# Crystals that contain oxygen: formation energy, elastic constant C13, elastic constant C12 and density

This table covers 14 crystals that contain oxygen. It shows the formation energy, elastic constant C13, elastic constant C12 and density of each. The values were computed with SevenNet-l3i5, using SevenNet.

| crystal | structure | formation energy (eV/atom) | C13 (GPa) | C12 (GPa) | density (g/cm³) |
|---|---|---|---|---|---|
| LaLuO3 | P3m1 | -3.4726 | 75.9 | 141.0 | 8.15 |
| LaScTa2O8 | I-4 | -3.1354 | 83.1 | 159.8 | 7.28 |
| Y2AlGaO6 | P-6m2 | -2.9619 | 141.8 | 114.5 | 4.94 |
| Ca2Ti2O5 | P4/mmm | -2.8892 | 53.9 | 162.7 | 3.83 |
| YNbSi2O8 | I-4 | -2.7967 | 144.9 | 172.6 | 4.93 |
| Ca2SiCO6 | R32 | -2.4815 | 41.5 | 57.1 | 2.65 |
| Ba2NbBiO6 | P4/mmm | -2.2999 | 49.1 | 51.2 | 6.81 |
| Zn2Al2O5 | P6_3/mmc | -2.2359 | 102.4 | 158.3 | 4.62 |
| TiSiSn2O8 | I-4m2 | -2.0853 | 116.6 | 97.8 | 5.22 |
| Al2CuAuO4 | P-6m2 | -1.9817 | 95.7 | 97.2 | 7.22 |
| NaReO4 | I4_1/a | -1.8076 | 17.4 | 9.1 | 5.08 |
| Ba3ZnP2O | P4/mmm | -1.2887 | 24.8 | 22.7 | 4.22 |
| CuGeO3 | R-3 | -1.1141 | 106.2 | 172.5 | 6.07 |
| GaCuSO | P3m1 | -0.6987 | 60.5 | 57.8 | 4.94 |

Of all crystals here, YNbSi2O8 has the highest elastic constant C12. Its value is 172.6 GPa. The lowest elastic constant C12 is that of NaReO4, at 9.1 GPa. Crystals with a higher elastic constant C12 mostly have a higher elastic constant C13 as well. This is a tendency, not a strict rule. An exception: Ca2Ti2O5 has an elastic constant C12 of 162.7 GPa, above the 97.8 GPa of TiSiSn2O8. Its elastic constant C13, 53.9 GPa, is lower than the 116.6 GPa of TiSiSn2O8. Compare also LaScTa2O8 with Y2AlGaO6. The elastic constant C12 is higher for LaScTa2O8, at 159.8 GPa against 114.5 GPa. The elastic constant C13 does not follow. For LaScTa2O8 it is 83.1 GPa, and for Y2AlGaO6 it is 141.8 GPa, so it is lower for LaScTa2O8.